For 15 crystals that contain tellurium, we calculated the elastic constants C11 with LDA, using CP2K. The results are collected in the following table. No calculation is involved in the mean atomic mass. It is fixed by the formula. Keep in mind that calculations like these don't show whether all of these crystals can actually be made. Some of them exist only on paper.

| crystal | mean atomic mass (u) | C11 (GPa) |
|---|---|---|
| GeBi2Te2S2 (R3m) | 115.7 | 100 |
| GeSb2Te3Se (R3m) | 111.1 | 93 |
| MnBi2Te2Se2 (R-3m) | 126.6 | 90 |
| SnBiSbTe4 (R3m) | 137.1 | 85 |
| BiSbTe3 (R3m) | 142.7 | 83 |
| ZrTe2 (CdI2 type) | 115.5 | 82 |
| GaSbTe3 (R3m) | 114.9 | 68 |
| B2Te5 (I4/m) | 94.2 | 65 |
| In2TeSe (R3m) | 109.1 | 65 |
| In2TeSe (P6_3mc) | 109.1 | 62 |
| GaSbTe2Se (R3m) | 105.1 | 58 |
| Cd3HgTe4 (P-43m) | 131.0 | 58 |
| Zn2GeTe3 (P3m1) | 97.7 | 38 |
| Na2Te (antifluorite) | 57.9 | 37 |
| NaInTe2 (I4/mcm) | 98.3 | 29 |

The elastic constant C11 is highest for GeBi2Te2S2 (100 GPa) and lowest for NaInTe2 (29 GPa). On the whole, a higher mean atomic mass tends to come with a higher elastic constant C11. An exception: Cd3HgTe4 has a mean atomic mass of 131.0 u and GeSb2Te3Se one of 111.1 u, so the mean atomic mass of Cd3HgTe4 is higher. Even so, the elastic constant C11 of Cd3HgTe4 (58 GPa) is lower than that of GeSb2Te3Se (93 GPa). A similar mean atomic mass does not guarantee a similar elastic constant C11. GeBi2Te2S2 and GaSbTe3 have 115.7 u and 114.9 u, but 100 GPa and 68 GPa.